# Volume per atom and band gap of crystals of space group P-1

For 7 crystals of space group P-1, the table gives the volume per atom and band gap as calculated with PBE+D3(BJ) in VASP. Unlike the other columns, the mean atomic mass is fixed by the chemical formula.

```
crystal  volume per atom (Å³)  band gap (eV)  mean atomic mass (u)
TiBr3                    26.6           0.00                    72
IO3                      14.0           1.78                    44
AgSiF6                   12.5           0.00                    31
RbBH8O7                   9.9           3.88                    13
KBH8O7                    9.4           3.93                    10
NaBH8O7                   8.3           3.98                     9
LiBH8O7                   7.6           4.03                     8
```

In most cases, a crystal whose band gap is larger has a lower mean atomic mass. Compare IO3 with AgSiF6: the band gap is 1.78 eV and 0.00 eV, so IO3 has the larger band gap. The mean atomic mass of IO3 (44 u) is nevertheless higher than that of AgSiF6 (31 u). Of the crystals in the table, 4 contain boron. Their mean band gap is 3.96 eV, against 0.59 eV for the remaining ones. The values LiBH8O7 4.03 eV, NaBH8O7 3.98 eV, KBH8O7 3.93 eV, RbBH8O7 3.88 eV show the band gap falling at every step down the group.